# Electron affinity, ionisation energy and band gap of sheets that contain bismuth: calculated values

For 6 sheets that contain bismuth, the electron affinity, ionisation energy and band gap given here were obtained from calculations with revPBE+D3(BJ), performed in CP2K.

```json
[
  {"crystal": "Bi2Te3", "form": "single layer", "electron affinity (eV)": 4.2, "ionisation energy (eV)": 5.3, "band gap (eV)": 1.125},
  {"crystal": "Bi4Te3Se3", "form": "single layer", "electron affinity (eV)": 4.5, "ionisation energy (eV)": 5.6, "band gap (eV)": 1.034},
  {"crystal": "Bi4Te3S3", "form": "single layer", "electron affinity (eV)": 4.7, "ionisation energy (eV)": 5.7, "band gap (eV)": 1.073},
  {"crystal": "Bi2Se3", "form": "single layer", "electron affinity (eV)": 4.8, "ionisation energy (eV)": 5.8, "band gap (eV)": 1.046},
  {"crystal": "Bi2S3", "form": "single layer", "electron affinity (eV)": 5.1, "ionisation energy (eV)": 6.3, "band gap (eV)": 1.196},
  {"crystal": "BiIO", "form": "2 layers", "electron affinity (eV)": 4.9, "ionisation energy (eV)": 6.5, "band gap (eV)": 1.586}
]
```

The largest electron affinity in the table belongs to Bi2S3, with 5.1 eV. The smallest electron affinity is that of Bi2Te3, with 4.2 eV. In general, the electron affinity tends to be larger where the ionisation energy is higher.

A counterexample is provided by BiIO and Bi2S3. With an ionisation energy of 6.5 eV, BiIO exceeds the 6.3 eV of Bi2S3 in this respect, yet its electron affinity is smaller: 4.9 eV, as opposed to 5.1 eV for Bi2S3. Taken as a group, the 3 crystals that contain tellurium reach a mean electron affinity of 4.5 eV. The mean for the rest of the table is 4.9 eV.